## A table of crystals with the zinc-blende structure: band gaps

Using HSEsol in VASP, we calculated the band gaps of 14 crystals with the zinc-blende structure, and the results are collected in the table below. The structures used here come from an earlier relaxation with PBEsol, a different method from the one used for the values. The mean atomic mass needs no calculation of this kind, as it follows from the formula alone.

| crystal | mean atomic mass (u) | band gap (eV) |
|---|---|---|
| MgO | 20.2 | 5.10 |
| ScN | 29.5 | 3.58 |
| MgSe | 51.6 | 3.52 |
| BeSe | 44.0 | 3.38 |
| ZnS | 48.7 | 3.33 |
| MgTe | 76.0 | 3.14 |
| SiC | 20.0 | 2.19 |
| CuBr | 71.7 | 2.08 |
| CdS | 72.2 | 2.04 |
| SnC | 65.4 | 1.62 |
| CdO | 64.2 | 0.88 |
| HgS | 116.3 | 0.33 |
| NbP | 61.9 | 0.00 |
| BiAs | 142.0 | 0.00 |

The series ZnS 3.33 eV, CdS 2.04 eV, HgS 0.33 eV shows the band gap decreasing steadily as one element is swapped for the next one down its group. Where the band gap is larger, the mean atomic mass is usually lower. The trend is not without exceptions. The band gap of MgTe is larger than that of NbP, 3.14 eV compared with 0.00 eV, but the mean atomic mass of MgTe is higher: 76.0 u against 61.9 u. The same thing happens with MgSe and SiC, whose band gaps are 3.52 eV and 2.19 eV respectively. Despite the larger band gap, MgSe ends up with a mean atomic mass of 51.6 u, which is higher than the 20.0 u of SiC. Among the 3 crystals that contain magnesium, the mean band gap comes to 3.92 eV, whereas the other crystals average 1.77 eV.